**Mean nearest-neighbour distance and surface energy in films that contain zinc**

The table below lists 7 films that contain zinc. For each crystal it gives the mean nearest-neighbour distance and surface energy. All values were calculated with SevenNet-l3i5 in SevenNet.

```
crystal,crystal structure,film,mean nearest-neighbour distance (Å),surface energy (J/m²)
ZnTe(11-20),wurtzite,4.4 Å,2.597,0.15
ZnSe(110),zinc blende,8.0 Å,2.434,0.36
Zn2CdSe2S(11-20),P3m1,10.1 Å,2.421,0.35
ZnHgO2(110),Cmmm,12.2 Å,2.025,0.21
ZnO(10-10),wurtzite,11.2 Å,1.948,0.85
ZnGeO3(10-11),R-3,16.5 Å,1.883,1.16
ZnSiN2(11-20),P3m1,6.2 Å,1.770,1.04
```

A pattern appears when we sort by surface energy. As the surface energy becomes higher, the mean nearest-neighbour distance mostly becomes smaller. Some crystals may break the pattern. The trend has exceptions, and ZnSe(110) and ZnHgO2(110) are one example. ZnSe(110) has a higher surface energy than ZnHgO2(110) (0.36 J/m² versus 0.21 J/m²). Still, the mean nearest-neighbour distance of ZnSe(110) is larger (2.434 Å versus 2.025 Å). The surface energy is highest for ZnGeO3(10-11). Its value is 1.16 J/m². The surface energy is lowest for ZnTe(11-20). Its value is 0.15 J/m².